### Table of mean nearest-neighbour distance and surface energy for films with (11-20) faces

Calculated mean nearest-neighbour distance and surface energy are given below for 10 films with (11-20) faces. All values were obtained with PET-OMat-S+D3(BJ) using UPET.

```
crystal              crystal structure    film  mean nearest-neighbour distance (Å)  surface energy (J/m²)
Zr2Pt2SiGe(11-20)                  R3m   6.5 Å                               2.5582                    2.3
MgZn4Se4S(11-20)                   R3m   4.0 Å                               2.3697                    0.5
AlGaCu2O4(11-20)                 P-3m1   5.9 Å                               1.8369                    1.4
GaInBiAs(11-20)                    R3m   6.7 Å                               2.5870                    0.6
Zn5Te3S2(11-20)                    R3m   4.1 Å                               2.4003                    0.4
Zn2SeS(11-20)                     P3m1   5.8 Å                               2.3216                    0.6
Ga2In3Sb2As3(11-20)                R3m   6.6 Å                               2.5976                    0.6
AlAs(11-20)                   wurtzite   8.0 Å                               2.4333                    0.9
ZnHg2SeS2(11-20)                  P3m1  10.4 Å                               2.4476                    0.3
AlGa2In2P5(11-20)                  R3m   8.0 Å                               2.3977                    0.9
```

The mean nearest-neighbour distance is largest for Ga2In3Sb2As3(11-20), at 2.5976 Å, and smallest for AlGaCu2O4(11-20), at 1.8369 Å. The mean nearest-neighbour distance shows no obvious dependence on the surface energy across the table.